Computed volume per atom, band gap and density for crystals of space group R-3m

Below are 7 crystals of space group R-3m, each with its volume per atom, band gap and density as calculated with r2SCAN0 in the unnamed code.

| crystal | volume per atom (Å³) | band gap (eV) | density (g/cm³) |
|---|---|---|---|
| GePb4Te5 | 32.77 | 1.7 | 7.80 |
| GeSn4Te5 | 30.84 | 0.8 | 6.38 |
| Cs2Pb2O3 | 26.77 | 2.9 | 6.45 |
| Cs2Sn2O3 | 25.74 | 2.5 | 5.08 |
| Cs2Ge2O3 | 23.29 | 2.8 | 4.68 |
| Ga4C3 | 12.12 | 2.1 | 6.16 |
| Al4C3 | 11.31 | 3.1 | 3.02 |

A higher density tends to go with a larger volume per atom in this table. Cs2Pb2O3 departs from this tendency: its density is higher than that of GeSn4Te5 (6.45 g/cm³ against 6.38 g/cm³), yet its volume per atom is smaller (26.77 Å³ against 30.84 Å³). To obtain the density in g/cm³, the report divides the mean atomic mass in u by the volume per atom in Å³ and multiplies the result by 1.6605. The 3 crystals that contain germanium have a mean volume per atom of 28.97 Å³, the others a mean of 18.98 Å³. Replacing one element by the next heavier one in its group raises the volume per atom at each step: Cs2Ge2O3 23.29 Å³, Cs2Sn2O3 25.74 Å³, Cs2Pb2O3 26.77 Å³. The largest volume per atom belongs to GePb4Te5 (32.77 Å³), the smallest to Al4C3 (11.31 Å³).